Table of band gap and formation energy: crystals that contain cadmium

Using GPAW 26.7.0, the band gap and formation energy of 7 crystals that contain cadmium were calculated with r2SCAN. The results are set out in the table below.

\begin{tabular}{lrrr}
\hline
crystal & structure & band gap (eV) & formation energy (eV/atom) \\
\hline
Mg2Cd & antifluorite & 0.00 & 0.046 \\
LiCdP & half-Heusler & 1.07 & -0.568 \\
MgCdHg2Se4 & Pmm2 & 0.64 & -0.689 \\
Cd3SeS2 & Cmc2\_1 & 1.41 & -0.798 \\
Mg3CdTe2S2 & Cmm2 & 1.83 & -1.148 \\
MgZn2CdO4 & P1 & 1.34 & -1.771 \\
Mg2CdWO6 & Imm2 & 2.17 & -2.167 \\
\hline
\end{tabular}

The band gap ranges from 0.00 eV for Mg2Cd to 2.17 eV for Mg2CdWO6. There is a tendency for formation energy and band gap to run in opposite directions: a higher formation energy generally comes with a smaller band gap. Compare LiCdP with MgCdHg2Se4. The formation energy of LiCdP is -0.568 eV/atom, that of MgCdHg2Se4 -0.689 eV/atom, and yet the band gap of LiCdP (1.07 eV) is larger than that of MgCdHg2Se4 (0.64 eV).